## Computed values of effective electron mass and minimum direct gap for crystals that contain scandium

The following values of effective electron mass and minimum direct gap were obtained from PBE calculations in CP2K for 15 crystals that contain scandium. All calculations use crystal structures that had previously been relaxed with PBEsol. Unlike the other columns, the mean atomic mass is not calculated but taken from the formula.

| crystal | electron mass (mₑ) | minimum direct gap (eV) | mean atomic mass (u) |
|---|---|---|---|
| Sc3AlO6 (Cm) | 1.620 | 3.81 | 25.78 |
| LaScO3 (P3m1) | 0.978 | 3.78 | 46.37 |
| La2LuScO6 (Pm) | 0.649 | 3.65 | 59.37 |
| Sc2AlGaO6 (P-6m2) | 0.562 | 3.43 | 28.26 |
| KScHf2O6 (Pmm2) | 2.418 | 3.39 | 53.70 |
| ScAl5N6 (P3m1) | 0.965 | 3.07 | 21.99 |
| SrSc2ZrO6 (P2_1/c) | 1.270 | 3.06 | 36.48 |
| ScAl2BiO6 (R3) | 0.575 | 2.86 | 40.39 |
| LaScPbO4 (I4mm) | 0.485 | 2.12 | 65.01 |
| Sc2AlInN4 (R3m) | 0.438 | 1.61 | 35.97 |
| Sc3In2N5 (C2/m) | 0.486 | 1.51 | 43.45 |
| ScInN2 (P3m1) | 0.206 | 1.50 | 46.95 |
| ScGaCu2O4 (C2/m) | 0.480 | 1.29 | 38.22 |
| Li4ScNbN4 (P2/m) | 0.590 | 1.04 | 22.16 |
| Y3Sc2GaN6 (P3m1) | 0.249 | 0.90 | 42.53 |

The largest effective electron mass in the table belongs to KScHf2O6, at 2.418 mₑ, and the smallest to ScInN2, at 0.206 mₑ. As a general tendency, the effective electron mass is larger where the minimum direct gap is larger. An exception is found in LaScPbO4 and Li4ScNbN4: although the minimum direct gap of LaScPbO4 is larger (2.12 eV against 1.04 eV), its effective electron mass is smaller than that of Li4ScNbN4 (0.485 mₑ against 0.590 mₑ). The mean effective electron mass is 0.377 mₑ for the 3 crystals that contain indium and 0.903 mₑ for the others.